**Calculated Debye temperature and longitudinal speed of sound of crystals that contain copper**

The table below contains 9 crystals that contain copper, together with their Debye temperature and longitudinal speed of sound as calculated in MACE with MACE-MPA-0.

```
crystal,structure,elastic Debye temperature (K),longitudinal speed of sound (km/s)
Mg2ZnCuO4,P4mm,550.9,6.93
Al3CuRu,I4mm,491.0,6.51
CoNiCu,Cm,415.0,5.37
CuRu,P4/mmm,341.9,5.20
CoCuPt,P3m1,331.7,4.61
NiCu2Pt,I4/mmm,311.2,4.45
NbCoCuAg,Pmmm,280.6,4.68
Cu3Pd3Sn2,P-6m2,264.3,4.08
CuAg2Sn,Pm,181.7,3.26
```

Of all crystals listed, Mg2ZnCuO4 has the highest longitudinal speed of sound (6.93 km/s), while CuAg2Sn has the lowest (3.26 km/s). In most cases, the crystals with a higher Debye temperature are also those with a higher longitudinal speed of sound. An exception is found in CoCuPt and NbCoCuAg: although the Debye temperature of CoCuPt is higher (331.7 K against 280.6 K), its longitudinal speed of sound is lower than that of NbCoCuAg (4.61 km/s against 4.68 km/s).